The volume per atom and density given below for 12 crystals of space group Fmmm were obtained from r2SCAN calculations performed with the unnamed code. Unlike the other columns, the mean atomic mass is obtained from the formula alone and not from the calculations.

```
crystal,volume per atom (Å³),density (g/cm³),mean atomic mass (u)
Hf,24.3,12.2,178.49
I,40.5,5.2,126.90
V,13.7,6.2,50.94
ZrB2,12.5,5.0,37.61
Re,15.8,19.6,186.21
Ni,11.5,8.5,58.69
C,9.3,2.1,12.01
B,6.8,2.7,10.81
Pd,16.2,10.9,106.42
Cr,11.8,7.3,52.00
Rh,14.5,11.8,102.91
Sr,56.9,2.6,87.62
```

The values of volume per atom span the interval between 6.8 Å³, for B, and 56.9 Å³, for Sr. On the whole, the volume per atom tends to be larger where the mean atomic mass is higher. A comparison of Re and Sr runs against this tendency. Re has the higher mean atomic mass of the two (186.21 u against 87.62 u), while its volume per atom (15.8 Å³) is smaller than that of Sr (56.9 Å³).